Calculations with SevenNet-0+D3(BJ) in SevenNet 0.13.0 give the lattice parameter a and minimum optical phonon frequency of the 13 crystals of space group R3 that contain oxygen listed below.

| crystal | a (Å) | min. optical phonon at Γ (cm⁻¹) |
|---|---|---|
| LaScBi2O6 | 6.007 | 77.7 |
| KLiBi2O6 | 5.734 | 124.8 |
| KLiNb2O6 | 5.564 | 73.7 |
| HfZn2SnO6 | 5.346 | 105.1 |
| TiZn2SnO6 | 5.231 | 116.0 |
| Zn2GeSnO6 | 5.204 | 111.5 |
| ScAlGaInO6 | 5.186 | 146.9 |
| Mg2GeSnO6 | 5.158 | 162.9 |
| Mg2ZrSiO6 | 5.097 | 186.5 |
| Mg2HfSiO6 | 5.069 | 168.6 |
| VCr2AlO6 | 5.024 | 188.6 |
| Mg2TiSiO6 | 4.928 | 207.9 |
| Mg2SiGeO6 | 4.876 | 230.8 |

Crystals with a larger lattice parameter a mostly have a lower minimum optical phonon frequency. Compare KLiBi2O6 with HfZn2SnO6: a larger lattice parameter a for KLiBi2O6 (5.734 Å against 5.346 Å) comes with a higher minimum optical phonon frequency (124.8 cm⁻¹ against 105.1 cm⁻¹). Averaged over the 4 crystals that contain silicon, the lattice parameter a is 4.992 Å. For the remaining crystals it is 5.384 Å. Along Mg2TiSiO6 4.928 Å, Mg2ZrSiO6 5.097 Å, Mg2HfSiO6 5.069 Å, where a single element moves down its group, the lattice parameter a follows no monotonic course. A calculated result does not mean that the crystal can be made. Some of these crystals are so far only on paper.